A table of maximum shift of a host atom and outward shift of the neighbours for point defects in crystals that contain arsenic

This table shows the maximum shift of a host atom and outward shift of the neighbours of 12 point defects in crystals that contain arsenic. None of the values is measured: all were calculated in tblite with GFN1-xTB.

```
crystal,crystal structure,defect,max. shift of a host atom (Å),mean outward shift of neighbours (Å)
Al6SbAs3P2,Cm,"Sb-on-P antisite, cell of 36 atoms",0.258,0.20
AlGa3As2P2,R3m,"P-on-Ga antisite (next to 3 As and 1 P), cell of 32 atoms",0.104,0.06
Al3GaAsP3,Pmm2,"As-on-P antisite (site 1 of 3), cell of 32 atoms",0.051,0.05
Ga8Sb2As3P3,Pm,"As-on-Ga antisite (site 2 of 8), cell of 32 atoms",0.364,0.02
Ga7SbAs5P,R3m,"P-on-As antisite (site 3 of 5), cell of 42 atoms",0.057,-0.04
Ga3AlAs4,Pm,"Ga vacancy (site 5 of 6), cell of 31 atoms",0.157,-0.13
AlGa2As2P,I-4m2,"Al vacancy, cell of 29 atoms",0.148,-0.15
Al5AsP4,R3m,"P vacancy (site 1 of 4), cell of 29 atoms",0.626,-0.15
In3As2P,P3m1,"As-on-In antisite (next to 3 As and 1 P), cell of 24 atoms",0.576,-0.18
In4As3P,Amm2,"As-on-In antisite (next to 2 As and 2 P), cell of 32 atoms",0.523,-0.23
Ga4SbAs3,R3m,"As vacancy (site 1 of 3), cell of 31 atoms",1.374,-0.48
In2AsP,R3m,"As vacancy (site 2 of 2), cell of 31 atoms",0.817,-0.53
```

There is a tendency in the table for the maximum shift of a host atom to be smaller where the outward shift of the neighbours is larger. An exception is the Sb-on-P antisite in Al6SbAs3P2. Its outward shift of the neighbours (0.20 Å) is larger than that of the P-on-As antisite in Ga7SbAs5P (−0.04 Å), while its maximum shift of a host atom (0.258 Å) is larger than that of the P-on-As antisite in Ga7SbAs5P (0.057 Å). Among the crystals, 3 contain indium. Their mean outward shift of the neighbours is −0.31 Å, against −0.07 Å for the other crystals. Of all the crystals listed, the Sb-on-P antisite in Al6SbAs3P2 has the largest outward shift of the neighbours, at 0.20 Å. The smallest outward shift of the neighbours belongs to the As vacancy in In2AsP, at −0.53 Å.